# Films with (11-20) faces: surface energy and mean nearest-neighbour distance

I ran PBEsol calculations in the unnamed code for 16 films with (11-20) faces. The table gives their surface energy and mean nearest-neighbour distance.

| crystal | crystal structure | film | surface energy (J/m²) | mean nearest-neighbour distance (Å) |
|---|---|---|---|---|
| Li4CuAuSb2(11-20) | R3m | 9.0 Å | 0.540 | 2.62 |
| CoRu3Mo3(11-20) | R3m | 6.7 Å | 2.841 | 2.51 |
| Mg4Se3S(11-20) | P-6m2 | 4.5 Å | 0.440 | 2.51 |
| Ti2Pt2SiGe(11-20) | R3m | 8.3 Å | 2.217 | 2.47 |
| AlNiCu(11-20) | P3m1 | 4.0 Å | 1.933 | 2.39 |
| Al2Ga3SbP4(11-20) | R3m | 7.9 Å | 0.729 | 2.37 |
| CaCu2S2(11-20) | P-3m1 | 7.7 Å | 0.675 | 2.35 |
| GaInP2(11-20) | P3m1 | 4.0 Å | 0.554 | 2.34 |
| Si3Ge4C(11-20) | R3m | 7.5 Å | 0.775 | 2.22 |
| ZrHfCN(11-20) | R3m | 9.7 Å | 3.384 | 2.19 |
| GeSn3C2(11-20) | P3m1 | 5.6 Å | 0.713 | 2.15 |
| Ta2Nb2C3(11-20) | R3m | 7.8 Å | 3.604 | 2.10 |
| TiTaC(11-20) | P3m1 | 10.7 Å | 3.266 | 2.09 |
| CaSnO3(11-20) | R-3 | 8.3 Å | 1.222 | 2.08 |
| AlInCO(11-20) | P3m1 | 6.9 Å | 0.603 | 1.92 |
| KClO3(11-20) | R3m | 11.4 Å | 0.125 | 1.75 |

For mean nearest-neighbour distance, Li4CuAuSb2(11-20) is at the top with 2.62 Å. KClO3(11-20) is at the bottom with 1.75 Å. There is no clear link between mean nearest-neighbour distance and surface energy among these crystals. The mean nearest-neighbour distance hardly differs between TiTaC(11-20) and CaSnO3(11-20) (2.09 Å and 2.08 Å). The surface energy does: 3.266 J/m² for TiTaC(11-20), 1.222 J/m² for CaSnO3(11-20).